## Computed density and onset of strong absorption across crystals that contain cadmium

The density and onset of strong absorption of 16 crystals that contain cadmium were computed in VASP at the r2SCAN level and are listed here. The mean atomic mass comes from the chemical formula, not from the calculations.

| crystal | structure | density (g/cm³) | onset of absorption above 10 per μm (eV) | mean atomic mass (u) |
|---|---|---|---|---|
| ZnGa2In2CdO8 | Pm | 6.521 | 3.379 | 48.20 |
| GaCd2AgO4 | I-4 | 6.435 | 2.377 | 58.30 |
| CdTe | P3_121 | 6.335 | 2.393 | 120.00 |
| Ba3CdO4 | Amm2 | 6.077 | 2.682 | 73.55 |
| CdCu2SiTe4 | I-4 | 5.742 | 1.450 | 97.25 |
| CsCdF3 | cubic perovskite | 5.555 | 6.228 | 60.46 |
| CdSiAs2 | I-42d | 5.030 | 2.120 | 72.58 |
| RbCdF3 | cubic perovskite | 4.875 | 6.041 | 50.97 |
| Zn3Cd2TeS4 | R3m | 4.795 | 3.044 | 67.68 |
| CdSnP2 | P-4m2 | 4.779 | 1.536 | 73.27 |
| CdCN2 | R-3m | 4.752 | 4.375 | 38.11 |
| CdGeP2 | I-42d | 4.564 | 2.108 | 61.75 |
| ZnCdC2N4 | R-3m | 4.483 | 4.415 | 32.23 |
| ZnCdC2N4 | P-3m1 | 4.481 | 4.403 | 32.23 |
| CdSiP2 | P-4m2 | 3.958 | 2.550 | 50.61 |
| Mg5CdO6 | P-6m2 | 3.826 | 4.926 | 27.49 |

The onset of strong absorption ranges from 1.450 eV for CdCu2SiTe4 to 6.228 eV for CsCdF3. In most pairs, the crystal with the higher mean atomic mass has the lower onset of strong absorption. Compare CsCdF3 with CdCN2: the mean atomic mass is 60.46 u against 38.11 u, while the onset of strong absorption is 6.228 eV against 4.375 eV, so CsCdF3 has the higher onset of strong absorption despite the higher mean atomic mass. The 3 crystals that contain silicon have a mean onset of strong absorption of 2.040 eV, the others one of 3.685 eV.